## Table of volume per atom, band gap on the k-point mesh and lattice parameter b for crystals of space group Pmma that contain fluorine

This table holds calculated volume per atom, band gap on the k-point mesh and lattice parameter b for 9 crystals of space group Pmma that contain fluorine. The method is PBE+U, and the program is VASP. Zero stands for any gap under 0.1 eV.

```
crystal     volume per atom (Å³)  gap on the k-point mesh (eV)  b (Å)
RbMn3F10                    14.1                          0.00  7.287
RbV3F10                     13.7                          2.21  7.414
CsV3F10                     14.2                          2.23  7.402
RbCr3F10                    13.4                          2.30  7.498
CsScFe2F10                  14.4                          3.31  7.455
KCrIn2F10                   14.6                          3.33  7.779
KSc2CrF10                   14.1                          3.56  7.589
RbIn2FeF10                  15.1                          3.70  7.769
CsIn2FeF10                  15.7                          3.71  7.754
```

Crystals with a larger lattice parameter b mostly have a larger band gap on the k-point mesh too. KCrIn2F10 and CsIn2FeF10 go against this. KCrIn2F10 has the larger lattice parameter b, 7.779 Å to 7.754 Å, while its band gap on the k-point mesh of 3.33 eV is smaller than the 3.71 eV of CsIn2FeF10. If we group by whether the crystals contain indium, the 3 that do average 7.767 Å in lattice parameter b, and the others 7.441 Å.